## Calculated distance to the site's neighbours and change in volume per atom of point defects in crystals that contain nitrogen

The following table contains the calculated distance to the site's neighbours and change in volume per atom for 18 point defects in crystals that contain nitrogen. All values were obtained with PBEsol in VASP 6.6.1.

| crystal | crystal structure | defect | mean distance to neighbours (Å) | change in volume (%) |
|---|---|---|---|---|
| CaN2 | I4/mmm | O-doped, cell of 24 atoms | 1.48 | 1.851 |
| Ge2SnN4 | P2_1/m | Si-doped, cell of 28 atoms | 1.76 | -1.444 |
| AlWN2 | P3m1 | 11.1% Co | 1.84 | -0.458 |
| B2PN | P3m1 | Si-doped, cell of 48 atoms | 1.91 | 0.171 |
| GaInN2 | P3m1 | 25% C, +2.4% biaxial strain in the (0001) plane | 2.06 | 1.952 |
| Sc5AlN6 | C2/m | Ti-doped, cell of 24 atoms | 2.13 | -2.010 |
| Si3Ge3N8 | Imm2 | In-doped, cell of 28 atoms | 2.14 | 4.566 |
| AlN | zinc blende | P-doped, cell of 54 atoms | 2.18 | 2.806 |
| Sc4Al3N7 | R-3m | 11.1% Zn | 2.20 | 0.852 |
| ScZr2CN2 | P3m1 | 12.5% Nb | 2.25 | -1.296 |
| ZrN | rock salt | 25% C | 2.29 | 1.941 |
| Ti2NbN3 | I4/mmm | Bi-doped, cell of 30 atoms | 2.29 | 4.316 |
| Nb4WCN4 | P3m1 | P-doped, cell of 40 atoms | 2.33 | 2.376 |
| Zr2TaNbN4 | Pmm2 | Bi-doped, cell of 32 atoms | 2.39 | 2.950 |
| NbN | WC type | 12.5% Bi | 2.42 | 5.322 |
| Al3P2N | C222 | Si-doped, cell of 24 atoms | 2.43 | 6.327 |
| Sc4AlN5 | R-3m | 20% Si | 2.78 | 13.648 |
| Hf5CN4 | Immm | 25% Cl | 2.96 | 29.034 |

In most cases, a larger change in volume per atom was accompanied by a larger distance to the site's neighbours. The trend was broken by O-doped CaN2 and Ti-doped Sc5AlN6: although the change in volume per atom was larger for O-doped CaN2 (1.851 %) than for Ti-doped Sc5AlN6 (-2.010 %), the distance to the site's neighbours of O-doped CaN2 was smaller, at 1.48 Å against 2.13 Å. The change in volume per atom ranged from -2.010 % for Ti-doped Sc5AlN6 to 29.034 % for Hf5CN4 with 25% Cl. A mean change in volume per atom of 10.038 % was found for the 3 crystals that contain carbon, against 2.853 % for the others.